**Listing of elastic constant C12 and minimum optical phonon frequency for crystals of three elements**

Runs with PBE in VASP give the elastic constant C12 and minimum optical phonon frequency of 14 crystals of three elements shown below.

| crystal | structure | C12 (GPa) | min. optical phonon at Γ (cm⁻¹) |
|---|---|---|---|
| CsRbF2 | P4/mmm | 18.94 | 49.1 |
| SiSnP2 | P3m1 | 24.60 | 71.0 |
| HfNiF6 | Fm-3m | 29.04 | -25.0 |
| YAlP2 | P3m1 | 40.38 | 60.1 |
| ScH2Cl | P6/mmm | 40.75 | 70.2 |
| KBiO2 | R-3m | 45.20 | -67.7 |
| Al2AsP | R-3m | 59.31 | 128.1 |
| Al3PN2 | P3m1 | 62.09 | 119.3 |
| LiCd2Ru | Heusler | 78.17 | 129.3 |
| ScAlN2 | R3m | 101.16 | 165.3 |
| TaNbGe | P3m1 | 120.03 | 127.0 |
| TaNiSi | half-Heusler | 142.01 | 229.0 |
| Ta2VC3 | P-3m1 | 156.67 | 97.3 |
| Ta2NbN3 | P-62c | 207.99 | 147.4 |

Sorting by minimum optical phonon frequency roughly sorts by elastic constant C12 too: the higher the minimum optical phonon frequency, the higher the elastic constant C12, on the whole. Exceptions exist, among them SiSnP2 and KBiO2. The minimum optical phonon frequency of SiSnP2 is higher (71.0 cm⁻¹ versus -67.7 cm⁻¹), while its elastic constant C12 is lower (24.60 GPa versus 45.20 GPa). The highest elastic constant C12 belongs to Ta2NbN3 (207.99 GPa), the lowest to CsRbF2 (18.94 GPa). The table lists imaginary frequencies as negative numbers. Where one appears, the structure is not stable in this form.